For 7 films with (11-20) faces, the band gap and electron affinity were calculated with PBE, using VASP, and are summarised in the table.

| crystal | crystal structure | film | band gap (eV) | electron affinity (eV) |
|---|---|---|---|---|
| BaYbPBr(11-20) | R3m | 8.9 Å | 1.20 | 2.201 |
| CdPb3S4(11-20) | R-3m | 4.2 Å | 2.02 | 2.973 |
| MgBeO2(11-20) | P3m1 | 9.1 Å | 3.48 | 1.881 |
| LaAgO2(11-20) | P6_3/mmc | 3.8 Å | 2.73 | 1.986 |
| Al2BAs3(11-20) | P3m1 | 3.8 Å | 1.58 | 3.889 |
| GaAlP2(11-20) | R3m | 9.7 Å | 1.06 | 4.475 |
| Sr2SO(11-20) | R-3m | 4.0 Å | 2.33 | 1.940 |

On the whole, the band gap is smaller where the electron affinity is larger, although the tendency is not strict. One departure from this is found for CdPb3S4(11-20) compared with BaYbPBr(11-20). The electron affinity is larger for CdPb3S4(11-20) (2.973 eV against 2.201 eV), but the band gap is larger (2.02 eV against 1.20 eV). Among the 3 crystals that contain oxygen, the electron affinity averages 1.936 eV, against 3.385 eV among the others. The largest electron affinity in the table is found for GaAlP2(11-20) (4.475 eV), the smallest for MgBeO2(11-20) (1.881 eV).